## Mean nearest-neighbour distance and formation energy of crystals that contain mercury

This entry holds the mean nearest-neighbour distance and formation energy of 12 crystals that contain mercury, as calculated with PBEsol in VASP 6.6.1. The mean atomic mass needs no calculation, since it follows from the formula of each crystal.

```
crystal             mean atomic mass (u)  mean nearest-neighbour distance (Å)  formation energy (eV/atom)
ZnCd2HgS4 (P1)                        77                               2.4237                     -0.5413
Ga2HgS4 (Ama2)                        67                               2.3055                     -0.5267
Mg2Zn3HgTe6 (P3m1)                   101                               2.6799                     -0.4743
Cd5HgTeSe5 (Cm)                      107                               2.6510                     -0.4612
MgHg4Se4S (Imm2)                     117                               2.6005                     -0.4100
Zn3Cd4HgTe8 (C2)                     117                               2.6868                     -0.3485
HgPb3Se4 (Pm)                        142                               2.8241                     -0.3155
CdHg2PbSe4 (P3m1)                    130                               2.6821                     -0.2905
Zn2Hg2Te3S (Pmm2)                    118                               2.5581                     -0.2855
ZnHg3Te2SeS (Cm)                     129                               2.5694                     -0.2269
Hg5Te2Se2S (Imm2)                    145                               2.6744                     -0.1555
AgHg2N (P4/mmm)                      131                               2.2557                      0.8329
```

The highest formation energy in the table belongs to AgHg2N (0.8329 eV/atom), the lowest to ZnCd2HgS4 (-0.5413 eV/atom). In most pairs of crystals, the one with the higher mean atomic mass also has the higher formation energy. Compare HgPb3Se4 and ZnHg3Te2SeS: mean atomic mass 142 u and 129 u, formation energy -0.3155 eV/atom and -0.2269 eV/atom. Here the crystal with the higher mean atomic mass has the lower formation energy, against the trend. With mean atomic masses of 129 u and 131 u, ZnHg3Te2SeS and AgHg2N are close in mean atomic mass, yet the formation energy is -0.2269 eV/atom for ZnHg3Te2SeS and 0.8329 eV/atom for AgHg2N.